We compute the Debye temperature, Poisson's ratio, formation energy and bulk modulus of 6 crystals of space group P4mm with SevenNet-l3i5+D3(BJ), using SevenNet, and collect the results in the table below.

| crystal | elastic Debye temperature (K) | Poisson's ratio | formation energy (eV/atom) | bulk modulus (GPa) |
|---|---|---|---|---|
| ScAl2GaN4 | 828.89 | 0.2447 | -1.2038 | 226.3 |
| Sr2HfTiO6 | 516.92 | 0.2595 | -3.3369 | 149.3 |
| TaNbP2O10 | 514.37 | 0.2803 | -2.5066 | 119.3 |
| TiSnO3 | 367.75 | 0.2700 | -2.3388 | 68.2 |
| TiSnPb2O6 | 365.49 | 0.2863 | -1.9220 | 115.1 |
| HfTiPb2O6 | 339.18 | 0.3138 | -2.4997 | 125.2 |

The Poisson's ratio ranges from 0.2447 for ScAl2GaN4 to 0.3138 for HfTiPb2O6. The Poisson's ratio and the Debye temperature run in opposite directions: where the Poisson's ratio is higher, the Debye temperature is usually lower. One exception is TaNbP2O10: its Poisson's ratio is higher than that of TiSnO3 (0.2803 against 0.2700), yet its Debye temperature is higher (514.37 K against 367.75 K).